For 7 point defects in crystals that contain tellurium, the change in volume per atom, substitution energy and density of states near the Fermi level were calculated with PBEsol using VASP 6.6.1. The results are tabulated below.

```
crystal   crystal structure                                                                defect  change in volume (%)  substitution energy (eV)  DOS within 0.4 eV of the Fermi level (states/eV per atom)
CdSiTeC                P3m1                                            Al-doped, cell of 36 atoms                 0.214                     −0.63                                                      0.255
GeSb2Te4               R-3m                                             I-doped, cell of 28 atoms                 1.346                     −0.44                                                      0.459
Sb2Te3                 C2/m                                            Sn-doped, cell of 30 atoms                 0.023                     −0.31                                                      0.578
GaIn2Te3              P-3m1                                             I-doped, cell of 24 atoms                 1.839                     −0.09                                                      0.431
PdTe2             CdI2 type  Br-doped, +0.8% biaxial strain in the (0001) plane, cell of 27 atoms                 0.271                      0.08                                                      0.453
PtTe2             CdI2 type                                            Br-doped, cell of 27 atoms                 0.143                      0.33                                                      0.394
Sc3Te3N               P-62m                                             S-doped, cell of 28 atoms                 1.693                      0.56                                                      0.266
```

No clear relation between the change in volume per atom and the substitution energy appeared in this table. Only neutral defects were considered, and the pure elements served as the reservoirs for exchanged atoms.